Properties of films that contain oxygen: band gap, electron affinity and ionisation energy

Listed here are 13 films that contain oxygen with their band gap, electron affinity and ionisation energy. The values were calculated with vdW-DF-C09, using SIESTA 5.4.2. The crystal structures had previously been relaxed with PBEsol.

| crystal | crystal structure | film | band gap (eV) | electron affinity (eV) | ionisation energy (eV) |
|---|---|---|---|---|---|
| Al2O3(0001) | R-3c | 13.0 Å | 5.008 | 1.761 | 6.769 |
| LiIO3(10-10) | P6_3 | 4.7 Å | 4.315 | 1.870 | 6.185 |
| ScAlO3(11-20) | R3c | 10.1 Å | 3.886 | 2.837 | 6.723 |
| ZrHfO4(110) | I4_1/a | 7.1 Å | 3.487 | 2.369 | 5.856 |
| LiHC2O2(010) | P-1 | 9.4 Å | 2.939 | 3.272 | 6.212 |
| YNbO4(100) | P2_1 | 10.2 Å | 2.653 | 4.049 | 6.701 |
| SrZnO2(001) | Pnma | 5.6 Å | 2.571 | 2.589 | 5.160 |
| Mg2ZnO3(001) | C2/m | 17.0 Å | 2.192 | 3.331 | 5.523 |
| BaZnO2(10-10) | P3_121 | 6.8 Å | 2.020 | 1.590 | 3.610 |
| GaInO3(0001) | R-3 | 14.1 Å | 1.724 | 4.570 | 6.294 |
| TiO2(001) | I4_1/amd | 7.2 Å | 1.548 | 4.582 | 6.130 |
| Ba2SnPbO6(100) | – | 9 Å, O at the surface | 0.333 | 5.425 | 5.758 |
| VSnO4(100) | Cmmm | 13.0 Å | 0.255 | 6.366 | 6.621 |

The band gap is largest for Al2O3(0001) and smallest for VSnO4(100), the two values being 5.008 eV and 0.255 eV. As a rule, though not without exceptions, the crystals whose electron affinity is larger have the smaller band gap. One exception is ScAlO3(11-20): its electron affinity of 2.837 eV is larger than the 1.590 eV of BaZnO2(10-10), but its band gap, 3.886 eV, is larger than that of BaZnO2(10-10), 2.020 eV.